Band gaps computed for crystals of space group Cm that contain tellurium

The following table gives calculated band gaps for 9 crystals of space group Cm that contain tellurium. The calculations used LDA and were carried out with SIESTA. Prior to these calculations, all structures had been relaxed using PBE+D3(BJ). The column of mean atomic mass is computed from composition, not from the calculations.

```
crystal,mean atomic mass (u),band gap (eV)
ReMoTe4,132.1,0.000
Bi2Sb2Te3Se3,128.1,0.000
W4Te3S5,106.5,0.636
In6TeSe2S3,89.2,0.214
AlInTeSe2,85.5,0.000
MoTeS,85.2,0.615
Mo4TeSe4S3,77.0,0.545
Ga6TeSe2S3,66.7,0.815
Al6TeSe2S3,45.3,1.101
```

The band gap falls steadily down the group in the series Al6TeSe2S3 1.101 eV, Ga6TeSe2S3 0.815 eV, In6TeSe2S3 0.214 eV. As a tendency, the mean atomic mass is lower for crystals whose band gap is larger. The tendency does not hold for W4Te3S5 and AlInTeSe2. Although the band gap of W4Te3S5 is larger (0.636 eV compared with 0.000 eV), its mean atomic mass, 106.5 u, is higher than that of AlInTeSe2, 85.5 u. Averaged over the 6 crystals that contain sulfur, the band gap is 0.654 eV, while the remaining crystals average 0.000 eV.

Calculations of this kind do not show whether all of these crystals can be made. Some of them exist only on paper.